Using VASP 6.6.1 at the PBE level, I obtained the electron affinity and surface energy of 20 films with (11-20) faces, as listed below.

| crystal | crystal structure | film | electron affinity (eV) | surface energy (J/m²) |
|---|---|---|---|---|
| CsRbH2(11-20) | R-3m | 11.0 Å | 1.00 | 0.2 |
| BaAl2P2(11-20) | P6_3/mmc | 4.0 Å | 2.24 | 0.5 |
| YScInN3(11-20) | P3m1 | 10.1 Å | 2.67 | 1.9 |
| YScAlN3(11-20) | P3m1 | 4.8 Å | 2.79 | 2.3 |
| HfTiSi2C4(11-20) | P3m1 | 6.5 Å | 3.10 | 1.5 |
| Y4CdAs4S(11-20) | R3m | 6.8 Å | 3.38 | 0.6 |
| AgBiS2(11-20) | R-3m | 4.0 Å | 3.40 | 0.2 |
| ZnCd2Te3(11-20) | P3m1 | 4.6 Å | 3.40 | 0.2 |
| LuYSe2F2(11-20) | R-3m | 4.0 Å | 3.62 | 0.4 |
| AlGaInAs3(11-20) | P3m1 | 4.2 Å | 3.64 | 0.4 |
| LuYBiAs(11-20) | R3m | 4.2 Å | 3.65 | 0.8 |
| AlGaIn2P4(11-20) | P3m1 | 4.0 Å | 3.67 | 0.5 |
| Al3GaAs3P(11-20) | R3m | 4.0 Å | 3.69 | 0.6 |
| ScGaO3(11-20) | R-3 | 5.2 Å | 3.72 | 1.2 |
| ScCuS2(11-20) | P3m1 | 5.6 Å | 4.00 | 0.7 |
| Al2Ga2SbAs3(11-20) | R3m | 8.3 Å | 4.02 | 0.5 |
| MgZn3O4(11-20) | R-3m | 7.6 Å | 4.70 | 1.6 |
| Al4GaAs5(11-20) | R3m | 6.1 Å | 4.95 | 0.7 |
| Al2GaP3(11-20) | P3m1 | 5.8 Å | 5.07 | 0.9 |
| TeO3(11-20) | R-3c | 7.6 Å | 8.16 | 1.0 |

Of the crystals in the table, 4 contain scandium. Their mean surface energy is 1.5 J/m², against 0.7 J/m² for the remaining ones. I looked for a connection between the surface energy and the electron affinity but see none that is clear.